The table below lists 13 films that contain tin with their ionisation energy, minimum direct gap and electron affinity. All values were calculated with PBEsol in SIESTA.

| crystal | crystal structure | film | ionisation energy (eV) | minimum direct gap (eV) | electron affinity (eV) |
|---|---|---|---|---|---|
| SiSn(100) | Pmm2 | 14.7 Å, H-capped | 4.3 | 0.810 | 3.526 |
| Ge3SnTe4(010) | Cm | 4.2 Å | 4.4 | 0.514 | 3.933 |
| GeSn(11-20) | P3m1 | 8.6 Å, H-capped | 4.4 | 0.594 | 3.776 |
| SnPbSe2(100) | P4/nmm | 8.7 Å | 4.4 | 0.925 | 3.663 |
| SnPb4Se5(11-20) | R-3m | 8.6 Å | 4.5 | 0.877 | 3.641 |
| MgSnO2(010) | P2_1/m | 7.1 Å | 4.5 | 1.671 | 2.806 |
| Ge3Sn2Te3S2(010) | Cm | 6.2 Å | 4.5 | 0.517 | 4.152 |
| Si2GeSnC2(11-20) | P3m1 | 3.5 Å | 4.7 | 0.909 | 4.090 |
| SnPbSeS(11-20) | R3m | 4.2 Å | 4.7 | 1.499 | 3.320 |
| SnC(110) | zinc blende | 5.4 Å, H-capped | 4.7 | 2.602 | 2.362 |
| SiGe2Sn(11-20) | P3m1 | 6.2 Å, H-capped | 5.0 | 2.034 | 3.099 |
| Ca2ZrSnS6(010) | P2_1/c | 14.0 Å | 6.0 | 0.942 | 5.168 |
| Rb2SnCl6(111) | Fm-3m | 17.5 Å | 6.8 | 2.239 | 4.543 |

On the whole, a higher ionisation energy tends to come with a larger minimum direct gap. This does not hold for Ge3Sn2Te3S2(010) and SnPbSe2(100). The ionisation energy of Ge3Sn2Te3S2(010) is higher (4.5 eV against 4.4 eV), but its minimum direct gap of 0.517 eV is smaller than the 0.925 eV of SnPbSe2(100). SnC(110) has the largest minimum direct gap of all entries (2.602 eV), while Ge3SnTe4(010) has the smallest (0.514 eV).